Calculated data: outward shift of the neighbours and maximum shift of a host atom of 11 point defects in crystals that contain titanium. Method: MACE-MPA-0. Program: MACE 0.3.16.

| crystal | crystal structure | defect | mean outward shift of neighbours (Å) | max. shift of a host atom (Å) |
|---|---|---|---|---|
| Ti2AlN | P6_3/mmc | Al-on-Ti antisite, cell of 32 atoms | -0.039 | 0.040 |
| HfTiCN | P4/mmm | C vacancy, cell of 31 atoms | 0.098 | 0.126 |
| ZrTiN2 | C2/m | Ti vacancy (site 2 of 2), cell of 23 atoms | 0.119 | 0.151 |
| Ti4Mo4C5 | Cm | Ti vacancy (site 1 of 3), cell of 25 atoms | 0.018 | 0.102 |
| TiTaAl3Co3 | P-4m2 | Ti-on-Ta antisite, cell of 32 atoms | -0.014 | 0.024 |
| TiNbAl2Ru4 | R-3m | Ru-on-Ti antisite, cell of 32 atoms | -0.020 | 0.021 |
| Ti2O3 | R-3c | Ti vacancy, cell of 39 atoms | 0.136 | 0.176 |
| Ti2AlMo | Heusler | Mo-on-Al antisite, cell of 32 atoms | -0.050 | 0.060 |
| HfTi2VO8 | P2/m | O vacancy (next to 2 Ti and 1 V), cell of 23 atoms | 0.218 | 0.222 |
| Ti2AlN3 | C2/m | Al vacancy, cell of 35 atoms | 0.141 | 0.155 |
| TiWN | P3m1 | Ti vacancy, cell of 26 atoms | -0.005 | 0.106 |

The maximum shift of a host atom of the O vacancy in HfTi2VO8 is 0.222 Å, the largest here. The maximum shift of a host atom of the Ru-on-Ti antisite in TiNbAl2Ru4 is 0.021 Å, the smallest here. The outward shift of the neighbours follows the maximum shift of a host atom in most cases. A larger maximum shift of a host atom tends to mean a larger outward shift of the neighbours. Compare the Mo-on-Al antisite in Ti2AlMo with the Ti-on-Ta antisite in TiTaAl3Co3. The Mo-on-Al antisite in Ti2AlMo has the larger maximum shift of a host atom (0.060 Å against 0.024 Å), but its outward shift of the neighbours is smaller (-0.050 Å against -0.014 Å). Split the table by whether the crystals contain aluminium. The 5 that do have a mean maximum shift of a host atom of 0.060 Å. The others average 0.147 Å.